### Computed band gaps: crystals that contain oxygen

This page collects calculated band gaps for 14 crystals that contain oxygen. The calculations were carried out in VASP at the B3LYP level. All structures had been relaxed beforehand, with PBEsol. The mean atomic mass is derived from the formula of each crystal rather than calculated.

| crystal | structure | mean atomic mass (u) | band gap (eV) |
|---|---|---|---|
| Hf3SnO8 | P-43m | 65.2 | 6.019 |
| WMoO6 | P4cc | 47.0 | 2.279 |
| As2O3 | Pccn | 39.6 | 4.493 |
| ZrSiO4 | F-43m | 30.6 | 6.669 |
| Ba2ZrTiO6 | P4mm | 51.0 | 4.258 |
| LuScO3 | P3m1 | 53.6 | 5.724 |
| HfCdO3 | R3c | 67.8 | 4.527 |
| SnSiO4 | Cmmm | 35.1 | 4.306 |
| Sc2TaNbO8 | Immm | 41.0 | 4.029 |
| TiO2 | Pnma | 26.6 | 4.928 |
| MoTeO6 | P2_1/m | 39.9 | 1.350 |
| TlTcO4 | I4_1/a | 60.9 | 3.393 |
| BaCaTi2O6 | Imm2 | 36.9 | 4.069 |
| SrHfTiPbO6 | Pmm2 | 61.7 | 4.083 |

Of all crystals in the table, MoTeO6 has the smallest band gap (1.350 eV) and ZrSiO4 the largest (6.669 eV). When the mean atomic mass and the band gap are compared across the table, no consistent relation is found. As2O3 and MoTeO6 are almost alike in mean atomic mass (39.6 u, 39.9 u) but clearly apart in band gap (4.493 eV, 1.350 eV).